We calculate the density of states near the Fermi level, density and formation energy of 14 crystals that contain silicon with PBE, using CP2K, and collect the results in the table below.

```
crystal      structure  DOS within 0.2 eV of the Fermi level (states/eV per atom)  density (g/cm³)  formation energy (eV/atom)
Zr2SiO3          P-6m2                                                      0.581             5.21                     -1.8581
ZrHf3Si4            Pm                                                      0.224             8.87                     -0.8732
Ti3NiSi4            Pm                                                      0.591             4.58                     -0.5402
Ta2CrSi6          C222                                                      0.396             7.79                     -0.3715
PdRuSi           P-62m                                                      0.918             9.14                     -0.3700
Ti2Ta2Si3Ge         Pm                                                      0.482             8.05                     -0.3409
TaSiGe          P3_212                                                      0.390            10.04                     -0.3215
NaIrSi3           I4mm                                                      0.362             5.82                     -0.2190
TaNbSiC           Pmm2                                                      0.562             8.94                     -0.2058
WSiGe             Cmcm                                                      0.175            10.83                     -0.0694
TaVSi2            R-3m                                                      0.778             7.57                     -0.0295
Pd2Si3Ge          F222                                                      0.419             6.45                      0.0180
Si3Ge5Sn2          R3m                                                      0.052             4.52                      0.0978
SiGe3Pb2            Cm                                                      0.121             6.26                      0.2048
```

The density is highest for WSiGe, at 10.83 g/cm³, and lowest for Si3Ge5Sn2, at 4.52 g/cm³. This set of crystals shows no clear link between formation energy and density.